The table lists the volume per atom and Debye temperature of 16 crystals that contain zinc. We calculate all values with rigid-ion Morse in LAMMPS.

| crystal | structure | volume per atom (Å³) | elastic Debye temperature (K) |
|---|---|---|---|
| Mg3ZnO4 | Cmmm | 9.4 | 754.3 |
| Mg4Zn3O7 | R3m | 9.3 | 711.2 |
| MgSc2ZnAl2O8 | Imm2 | 10.7 | 672.8 |
| Mg3ZnGe2O8 | R-3m | 10.3 | 651.4 |
| Zn4Si3GeO12 | R3 | 9.0 | 649.1 |
| MgZn3Ge2O8 | R-3m | 10.1 | 604.4 |
| ZnSiO3 | R32 | 9.0 | 603.9 |
| Mg3ZnSi2O8 | Pmc2_1 | 10.5 | 589.4 |
| ZnGeO3 | R-3 | 9.7 | 581.3 |
| MgTiZnSnO6 | R3 | 10.9 | 536.0 |
| Ca4ZnO5 | R-3m | 12.7 | 526.5 |
| Mg3ZnSn2O8 | Pm | 11.1 | 485.4 |
| Mg3Zn4O7 | Imm2 | 11.9 | 409.3 |
| Mg2Zn5O7 | R3m | 11.8 | 397.5 |
| Zn2CoO3 | Imm2 | 11.8 | 375.6 |
| CaZn3O4 | P-43m | 13.1 | 292.2 |

A larger volume per atom mostly goes with a lower Debye temperature in this set. Compared with ZnSiO3, MgSc2ZnAl2O8 has a larger volume per atom (10.7 Å³ against 9.0 Å³), yet a higher Debye temperature (672.8 K against 603.9 K), contrary to the trend. Another exception involves Zn4Si3GeO12 and Mg3ZnO4. Here Mg3ZnO4 shows the larger volume per atom, 9.4 Å³ against 9.0 Å³, and nevertheless a higher Debye temperature, 754.3 K against 649.1 K for Zn4Si3GeO12.